Crystals with the zinc-blende structure: lattice parameter a, Young's modulus and maximum zone-centre phonon frequency without LO shift

In this example, 9 crystals with the zinc-blende structure are compared. Their lattice parameter a, Young's modulus and maximum zone-centre phonon frequency without LO shift were calculated with PET-MAD-S 1.6, using UPET.

| crystal | a (Å) | Young's modulus (GPa) | max. phonon at Γ, no LO shift (cm⁻¹) |
|---|---|---|---|
| GaSb | 6.14 | 71.58 | 221.37 |
| AgSe | 5.90 | 12.32 | 164.74 |
| GaP | 5.45 | 123.02 | 350.14 |
| InAs | 6.10 | 61.63 | 206.24 |
| HgSe | 6.20 | 34.70 | 110.55 |
| TiC | 4.72 | 120.48 | 580.90 |
| GaBi | 6.36 | 60.63 | 186.24 |
| CuBr | 5.65 | 31.04 | 136.43 |
| TaC | 4.82 | 214.49 | 639.26 |

A higher Young's modulus mostly goes with a higher maximum zone-centre phonon frequency without LO shift in this table, but not in every case. Not all crystals follow the trend, as HgSe and AgSe show. The Young's modulus is higher for HgSe (34.70 GPa versus 12.32 GPa), but the maximum zone-centre phonon frequency without LO shift of HgSe, 110.55 cm⁻¹, is lower than that of AgSe, 164.74 cm⁻¹. The highest Young's modulus in the table is found for TaC (214.49 GPa), and the lowest Young's modulus for AgSe (12.32 GPa).